## Minimum direct gap and volume per atom computed for crystals of three elements

Here are 9 crystals of three elements with their minimum direct gap and volume per atom. The values were calculated with PBEsol, using GPAW.

<table>
<tr><th>crystal</th><th>minimum direct gap (eV)</th><th>volume per atom (Å³)</th></tr>
<tr><td>SiC2N4 (Pn-3m)</td><td>4.2</td><td>21.285</td></tr>
<tr><td>HfSnO4 (R-3m)</td><td>2.8</td><td>10.816</td></tr>
<tr><td>K2PtH4 (I4/mmm)</td><td>2.6</td><td>17.577</td></tr>
<tr><td>CsBrF (I4/mmm)</td><td>2.6</td><td>29.976</td></tr>
<tr><td>TaClO2 (P4/mmm)</td><td>2.0</td><td>18.425</td></tr>
<tr><td>In2TeS2 (I4_1md)</td><td>1.6</td><td>30.792</td></tr>
<tr><td>KLaO2 (P6_3/mmc)</td><td>1.4</td><td>21.747</td></tr>
<tr><td>TiP2S6 (Fdd2)</td><td>1.4</td><td>25.728</td></tr>
<tr><td>YAlN2 (Pmmn)</td><td>1.0</td><td>11.441</td></tr>
</table>

There is no clear pattern linking the minimum direct gap to the volume per atom in these data. Of the crystals in the table, In2TeS2 has the largest volume per atom (30.792 Å³) and HfSnO4 the smallest volume per atom (10.816 Å³).